### Crystals of space group P4mm that contain carbon compared by degree of spin polarisation near the Fermi level, lattice parameter c and density of states near the Fermi level

Here we have 6 crystals of space group P4mm that contain carbon. For each one, the degree of spin polarisation near the Fermi level, lattice parameter c and density of states near the Fermi level were calculated with PBEsol in the unnamed plane-wave code.

```
crystal      degree of spin polarisation (%)  c (Å)  DOS within 0.2 eV of the Fermi level (states/eV per atom)
Mn3In2Re3C2                              2.5  7.994                                                      0.953
ScMnBC                                  15.3  7.651                                                      0.693
YFeBC                                   54.6  7.684                                                      0.673
LuFeBC                                  52.5  7.624                                                      0.613
ScFeBC                                  49.8  7.531                                                      0.600
ZrFeBC                                  56.2  7.460                                                      0.448
```

- Mn3In2Re3C2 has the largest lattice parameter c here, 7.994 Å. ZrFeBC has the smallest, 7.460 Å.
- Put the density of states near the Fermi level next to the lattice parameter c. Where the density of states near the Fermi level is higher, the lattice parameter c is mostly larger as well.
- Not every pair follows this. For ScMnBC, the density of states near the Fermi level is 0.693 states/eV per atom, above the 0.673 states/eV per atom of YFeBC. But the lattice parameter c of ScMnBC is 7.651 Å, which is smaller than the 7.684 Å of YFeBC.

Whether all of these crystals can be made is a separate question. Calculations like these do not answer it. Some of the crystals exist only on paper.